# Crystals that contain gallium: elastic constant C33, elastic constant C11, elastic constant C12 and elastic constant C13

This table gives calculated elastic constant C33, elastic constant C11, elastic constant C12 and elastic constant C13 for 9 crystals that contain gallium. The method is LDA, and the calculations were done in CP2K.

```
crystal          C33 (GPa)  C11 (GPa)  C12 (GPa)  C13 (GPa)
GaInN2 (P3m1)        327.8        262        113      99.04
Al2GaP3 (P3m1)       177.7        168         55      44.77
GaAlAs2 (P-4m2)      114.3        141         27      53.52
Ga2SbP (P-4m2)       111.4        133         25      48.54
GaInSb2 (P3m1)       107.0         87         34      25.21
GaSbTe3 (R3m)         44.9         68         39      29.46
GaS (P6_3/mmc)        41.5        126         33      12.19
GaInS2 (R3m)          39.8        102         31      15.31
GaSe (R3m)            28.8        104         27      12.44
```

- Crystals with a higher elastic constant C33 tend to have a higher elastic constant C13 as well.
- Compare Al2GaP3 with GaAlAs2. With 177.7 GPa against 114.3 GPa, Al2GaP3 has the higher elastic constant C33. Its elastic constant C13, however, is lower, at 44.77 GPa against 53.52 GPa.
- The elastic constant C33 ranges from 28.8 GPa for GaSe to 327.8 GPa for GaInN2.